# Computed change in volume per atom and distance to the site's neighbours for point defects in crystals that contain gallium

Using UPET, the change in volume per atom and distance to the site's neighbours were calculated at the PET-OMat-S+D3(BJ) level for 12 point defects in crystals that contain gallium, and the values are summarised in the following table.

\begin{tabular}{lrrrr}
\hline
crystal & crystal structure & defect & change in volume (\%) & mean distance to neighbours (Å) \\
\hline
GaN & wurtzite & 6.25\% Re & 1.28 & 2.0163 \\
ScGa2InO6 & P-3m1 & F-doped, cell of 30 atoms & 1.51 & 2.2509 \\
Ga6AsP5 & P3m1 & 5\% Ge & 0.74 & 2.3880 \\
Ga2TeSe & R3m & 25\% As, −0.5\% biaxial strain in the (0001) plane & -1.69 & 2.4649 \\
GaS & P6\_3/mmc & 6.25\% Hg & 0.81 & 2.5543 \\
GaInTeSe & P-6m2 & 25\% Si & -0.35 & 2.5616 \\
Ga3In5Se5S3 & Cm & 20\% Cd & -0.73 & 2.6002 \\
GaIn3P4 & R3m & Pb-doped, cell of 32 atoms & 0.88 & 2.6219 \\
Ga2In2Se3S & P3m1 & 12.5\% Pb & 0.53 & 2.7807 \\
GaIn3S4 & P3m1 & 25\% Cl & -0.91 & 2.7868 \\
GaAgSe2 & I-42d & 12.5\% Pb & 2.79 & 2.8035 \\
GaInS2 & P6\_3mc & 25\% Pb & 2.19 & 2.8550 \\
\hline
\end{tabular}

The distance to the site's neighbours gives no useful indication of the change in volume per atom for the crystals listed here. The largest distance to the site's neighbours in the table is that of GaInS2 with 25% Pb (2.8550 Å), and the smallest is that of GaN with 6.25% Re (2.0163 Å).